Results for crystals that contain oxygen: shear modulus, bulk modulus and volume per atom

For each of 10 crystals that contain oxygen, the shear modulus, bulk modulus and volume per atom were calculated with MACE-MPA-0+D3(BJ) using MACE 0.3.16 and are given in the table below.

```
crystal	shear modulus (GPa)	bulk modulus (GPa)	volume per atom (Å³)
Ba2Cu2O3 (C2/m)	14.1	44.9	21.16
LuBiS2O (P4/nmm)	23.1	66.2	20.58
Li2TaSbO6 (R3)	39.0	81.8	11.18
CdO (P4_2/mnm)	14.5	84.4	17.42
LiBiO3 (R-3c)	50.1	113.5	12.17
Ba2TaBiO6 (Fm-3m)	51.6	139.3	16.22
LuV2BiO8 (I-4)	53.7	146.0	12.20
Mg3ZnSi2Sn2O12 (R3)	76.5	162.0	10.19
LiCoO2 (R-3m)	70.8	174.4	8.27
SiGeSn2O8 (P-1)	118.8	211.3	10.41
```

- Sorting by shear modulus shows a tendency: a higher shear modulus is usually paired with a smaller volume per atom.
- Compare Ba2TaBiO6 and Li2TaSbO6. The shear modulus is 51.6 GPa for Ba2TaBiO6 and 39.0 GPa for Li2TaSbO6, and the volume per atom is 16.22 Å³ for Ba2TaBiO6 and 11.18 Å³ for Li2TaSbO6. The crystal with the higher shear modulus thus has the larger volume per atom, against the tendency.
- Mean volume per atom: 10.54 Å³ for the 3 crystals that contain lithium, 15.45 Å³ for the rest.
- The volume per atom ranges from 8.27 Å³ for LiCoO2 to 21.16 Å³ for Ba2Cu2O3.